Data: formation energy and lattice parameter a of crystals of space group P-6m2 that contain tin

For each of 9 crystals of space group P-6m2 that contain tin, the table gives formation energy and lattice parameter a. These are PBEsol results obtained with ABINIT.

| crystal | formation energy (eV/atom) | a (Å) |
|---|---|---|
| MgSnO2 | -1.52 | 3.8822 |
| Au2PdSn | 0.00 | 4.1154 |
| AgAu2Sn | 0.00 | 4.2057 |
| SiSn | 0.13 | 4.2212 |
| InAgAu2Sn | -0.13 | 4.2798 |
| InAu2HgSn | -0.15 | 4.3900 |
| MgInAu2Sn | -0.35 | 4.4008 |
| Au2SnBi | -0.12 | 4.4607 |
| Ti6ZnSn | -0.23 | 5.7253 |

The largest lattice parameter a belongs to Ti6ZnSn, at 5.7253 Å. The smallest belongs to MgSnO2, at 3.8822 Å. Sorting by formation energy gives no clear pattern in lattice parameter a.